Here we collect calculated electron affinity, ionisation energy and band gap for 17 films with (010) faces. The calculations used r2SCAN and were run in VASP. Before these calculations, the structures were relaxed with a different method, PBE.

```
crystal           crystal structure                    film  electron affinity (eV)  ionisation energy (eV)  band gap (eV)
Zn2Hg3Te4Se(010)                 Cm                   6.7 Å                     4.1                    5.36           1.28
SnPb2SeS2(010)                   Cm                   6.4 Å                     3.8                    4.59           0.74
GeSe2(010)                     Fdd2                  10.1 Å                     4.8                    6.11           1.35
ZrHfO4(010)                  P2_1/m                   7.2 Å                     2.2                    6.23           4.05
GaInN2(010)                      Cm                   8.5 Å                     4.7                    5.65           0.98
Pb2O3(010)                   P2_1/c                  11.5 Å                     4.2                    5.26           1.09
HfSn3O8(010)                   Cmmm                   6.9 Å                     5.9                    8.00           2.14
NaNO2(010)                     Imm2                   8.2 Å                     4.4                    6.52           2.15
BaI2(010)                      Pnma                   8.2 Å                     2.8                    6.96           4.17
Zr2WO6(010)                       –   8 Å, W at the surface                     4.0                    5.87           1.90
ZrO2(010)                         –  8 Å, Zr at the surface                     1.3                    3.83           2.55
GaAlN2(010)                  Pmc2_1                   5.5 Å                     3.4                    5.95           2.54
SrCO3(010)                     Pnma                  10.3 Å                     1.8                    6.32           4.47
MgBe3O4(010)                     Cm                   7.1 Å                     1.5                    6.10           4.61
Si2Ge(010)                     Imm2         5.9 Å, H-capped                     3.3                    5.03           1.76
Ta2O5(010)                     Pmmn                  13.1 Å                     4.5                    5.89           1.37
Li2AlGaO4(010)                 C2/m                   7.2 Å                     3.0                    6.12           3.08
```

The band gap and the electron affinity tend to move in opposite directions here: a larger band gap usually comes with a smaller electron affinity. The trend does not hold for HfSn3O8(010) and SnPb2SeS2(010). The band gap is 2.14 eV for HfSn3O8(010) and 0.74 eV for SnPb2SeS2(010), while the electron affinity is 5.9 eV and 3.8 eV respectively, so the electron affinity of HfSn3O8(010) is larger. The electron affinity ranges from 1.3 eV for ZrO2(010) to 5.9 eV for HfSn3O8(010). With band gaps of 2.55 eV and 2.54 eV, ZrO2(010) and GaAlN2(010) are hardly different in this respect. Their electron affinities, 1.3 eV and 3.4 eV, are clearly apart. The 3 crystals that contain zirconium have a mean electron affinity of 2.5 eV, compared with 3.7 eV for the others.